### Crystals that contain nitrogen: heat capacity at 300 K, transverse speed of sound, elastic constant C33 and linear thermal expansion coefficient at 300 K

The table below lists the heat capacity at 300 K, transverse speed of sound, elastic constant C33 and linear thermal expansion coefficient at 300 K of 7 crystals that contain nitrogen, and every value in it was calculated with PET-OMAD-S in UPET.

| crystal | isobaric heat capacity at 300 K (J/(K·mol of atoms)) | transverse speed of sound (km/s) | C33 (GPa) | linear thermal expansion at 300 K (×10⁻⁶/K) |
|---|---|---|---|---|
| TiTaCN (P4/mmm) | 18.56 | 3.96 | 636.42 | 4.11 |
| HfTaCN (P4/mmm) | 19.17 | 3.26 | 576.67 | 6.17 |
| ZrTaCN (P4/mmm) | 19.18 | 3.59 | 554.28 | 5.73 |
| RuWN (P4/nmm) | 19.98 | 3.02 | 485.37 | 5.20 |
| Hf2TiN3 (P-3m1) | 19.63 | 3.60 | 389.14 | 7.65 |
| ScAlN2 (P4/mmm) | 19.14 | 6.44 | 380.15 | 13.79 |
| Sc2InN3 (I4/mmm) | 20.13 | 4.57 | 312.68 | 9.68 |

Reading down the column, we find that the linear thermal expansion coefficient at 300 K is largest for ScAlN2, at 13.79 ×10⁻⁶/K, and smallest for TiTaCN, at 4.11 ×10⁻⁶/K. As a rule of thumb for this table, a larger linear thermal expansion coefficient at 300 K mostly comes with a lower elastic constant C33, even if not every pair of crystals follows it.

Not every pair follows the trend, however. HfTaCN has a larger linear thermal expansion coefficient at 300 K than RuWN, with 6.17 ×10⁻⁶/K compared with 5.20 ×10⁻⁶/K, but its elastic constant C33 of 576.67 GPa is higher than the 485.37 GPa of RuWN. The mean linear thermal expansion coefficient at 300 K is 5.34 ×10⁻⁶/K for the 3 crystals that contain tantalum and 9.08 ×10⁻⁶/K for the crystals that remain. A clean comparison is possible when only one element changes, moving down a group of the periodic table. In the series TiTaCN 4.11 ×10⁻⁶/K, ZrTaCN 5.73 ×10⁻⁶/K, HfTaCN 6.17 ×10⁻⁶/K, the linear thermal expansion coefficient at 300 K rises at every step.